## Crystals that contain oxygen: minimum direct gaps

Below you'll find minimum direct gaps for 6 crystals that contain oxygen. These are calculated values. I used VASP 6.6.1 with evGW0@r2SCAN. The structures were relaxed first, with r2SCAN. These calculations used them as they were. The mean atomic mass only depends on the formula. It isn't one of the calculated values.

```
crystal   structure  minimum direct gap (eV)  mean atomic mass (u)
ScTaO4         C2/c                     6.09                  48.3
LaTaO4         C2/c                     6.42                  64.0
MgZn2O3        P3m1                     3.47                  33.8
K2TaNbO6      Fm-3m                     3.18                  44.8
TeSeO6          R-3                     3.06                  37.8
YTaO4          C2/c                     6.48                  55.6
```

The minimum direct gap ranges from 3.06 eV for TeSeO6 to 6.48 eV for YTaO4. Crystals with a higher mean atomic mass mostly have a larger minimum direct gap as well. It's a tendency, not a rule.

LaTaO4 and YTaO4 go against this. LaTaO4 has the higher mean atomic mass of the two (64.0 u against 55.6 u), but its minimum direct gap is smaller: 6.42 eV against 6.48 eV. The series ScTaO4 6.09 eV, YTaO4 6.48 eV, LaTaO4 6.42 eV changes just one element, down a group. Here the minimum direct gap neither rises nor falls steadily.